**Computed distance to the site's neighbours and change in volume per atom of point defects in crystals that contain gold**

The following table gives the distance to the site's neighbours and change in volume per atom of 11 point defects in crystals that contain gold. The values are results of PET-MAD-S 1.6 calculations carried out in UPET.

\begin{tabular}{lrrrr}
\hline
crystal & crystal structure & defect & mean distance to neighbours (Å) & change in volume (\%) \\
\hline
Ag3Au3Sn2 & P-6m2 & Bi-doped, cell of 24 atoms & 3.09 & 1.7 \\
Ag3Au & I4/mmm & In-doped, cell of 32 atoms & 2.94 & 0.5 \\
In3Ag2Au3Pd4 & Imm2 & 16.7\% Hg & 2.92 & 0.2 \\
LaNiAuSn2 & Cmme & Sb-doped, cell of 30 atoms & 2.75 & 0.1 \\
CuAu & P4/mmm & 12.5\% Ag & 2.75 & -0.2 \\
Ta3Au & Pm-3n & 12.5\% Zn & 2.85 & -0.6 \\
Hf2Au & I4/mmm & V-doped, −0.75\% biaxial strain in the (001) plane, cell of 27 atoms & 3.02 & -0.9 \\
Au2PTe3I2 & Pm & 16.7\% Se, −1\% biaxial strain in the (001) plane & 2.58 & -1.3 \\
MgAu2Sn2Pb & R3m & 25\% Ge & 2.77 & -2.4 \\
NaAu2 & cubic Laves & 25\% Pt & 2.73 & -3.5 \\
YAuO2 & P6\_3/mmc & Al-doped, cell of 32 atoms & 2.00 & -4.4 \\
\hline
\end{tabular}

The distance to the site's neighbours and the change in volume per atom broadly go together: crystals whose distance to the site's neighbours is larger mostly have a larger change in volume per atom. A departure from this is found for V-doped Hf2Au and Sb-doped LaNiAuSn2. Although the distance to the site's neighbours of V-doped Hf2Au is larger (3.02 Å versus 2.75 Å), its change in volume per atom is smaller (−0.9 % versus 0.1 %). With nearly equal distance to the site's neighbours, 2.75 Å for Sb-doped LaNiAuSn2 and 2.77 Å for MgAu2Sn2Pb with 25% Ge, the two crystals differ clearly in change in volume per atom: 0.1 % against −2.4 %.